Crystals of space group Cm, calculated minimum direct gaps

Listed below are 6 crystals of space group Cm with their minimum direct gaps, as computed with revPBE+D3(BJ) in GPAW. Before these calculations, the structures had been relaxed with PBE+D3(BJ). Values of the mean atomic mass were not calculated but follow from the composition stated in the formula.

| crystal | minimum direct gap (eV) | mean atomic mass (u) |
|---|---|---|
| Sb4SeS5 | 0.3 | 73 |
| BiSb3Te3S3 | 0.4 | 105 |
| Ge2AsP | 0.4 | 63 |
| GeSnSe3S | 0.5 | 77 |
| Bi2Sb2Te2SeS3 | 0.5 | 109 |
| AlInS3 | 2.0 | 48 |

No clear relation between the minimum direct gap and the mean atomic mass is apparent in the table. Averaged over the 3 crystals that contain antimony, the minimum direct gap is 0.4 eV. Over the other crystals it is 1.0 eV. The minimum direct gap ranges from 0.3 eV for Sb4SeS5 to 2.0 eV for AlInS3.

Such results leave open whether every crystal listed can be synthesized. Several are hypothetical structures.